**Table of transverse speed of sound and density for crystals that contain thorium**

For 12 crystals that contain thorium, transverse speed of sound and density as calculated with r2SCAN using the unnamed code.

| crystal | transverse speed of sound (km/s) | density (g/cm³) |
|---|---|---|
| ThOs2 (cubic Laves) | 1.2 | 17.9 |
| ThPb3 (Cu3Au type) | 1.3 | 12.1 |
| Th4As3P (Im-3m) | 1.9 | 10.3 |
| ThBiTe (P4/nmm) | 1.7 | 10.0 |
| Th4AsP3 (Im-3m) | 2.0 | 9.9 |
| Th2InH4 (I4/mcm) | 2.6 | 9.7 |
| ThGa (Cmcm) | 2.2 | 9.7 |
| Th2BrN2Cl (P2_1/m) | 2.2 | 8.2 |
| ThSc (P4/mmm) | 1.9 | 8.1 |
| ThBrN (P4/nmm) | 1.9 | 8.0 |
| Th2SiGeO8 (I-4m2) | 2.9 | 6.9 |
| ThAl8Cu4 (I4/mmm) | 3.2 | 5.8 |

ThOs2 tops the table in density with 17.9 g/cm³, and ThAl8Cu4 comes last with 5.8 g/cm³. Where transverse speed of sound is higher, density is mostly lower. Th2InH4 and ThBrN go against this. Th2InH4 has the higher transverse speed of sound (2.6 km/s against 1.9 km/s) but a higher density (9.7 g/cm³ against 8.0 g/cm³).